# Crystals that contain aluminium: width of the top valence band, band gap and density

PBEsol calculations performed in the unnamed plane-wave code provide the width of the top valence band, band gap and density of the 10 crystals that contain aluminium collected here.

| crystal | structure | top valence band width (eV) | band gap (eV) | density (g/cm³) |
|---|---|---|---|---|
| AlSb | zinc blende | 2.7 | 1.1 | 4.2 |
| AlAs | wurtzite | 2.5 | 1.6 | 3.7 |
| AlN | Pm-3n | 1.5 | 2.5 | 2.7 |
| AlBiO3 | R3c | 0.5 | 2.8 | 8.6 |
| TiAl2O5 | Cmcm | 0.7 | 3.0 | 3.7 |
| AlN | zinc blende | 2.7 | 3.2 | 3.2 |
| Al2O3 | Amm2 | 1.1 | 4.0 | 2.7 |
| Al2O3 | Cmc2_1 | 0.3 | 4.2 | 2.6 |
| AlPO4 | I-4 | 0.3 | 5.8 | 2.2 |
| Al2O3 | corundum | 0.6 | 6.0 | 4.0 |

Averaged over the 6 crystals that contain oxygen, the width of the top valence band is 0.6 eV. For the remaining crystals the mean is 2.4 eV. A larger width of the top valence band is, for most entries, accompanied by a smaller band gap. Compared with AlBiO3, Al2O3 (Amm2) combines a larger width of the top valence band (1.1 eV versus 0.5 eV) with a larger band gap (4.0 eV versus 2.8 eV), contrary to the tendency stated above. A further deviation concerns AlN (zinc blende). Its width of the top valence band is larger than that of AlN (Pm-3n) (2.7 eV against 1.5 eV), but its band gap is nevertheless larger, at 3.2 eV compared with 2.5 eV for AlN (Pm-3n).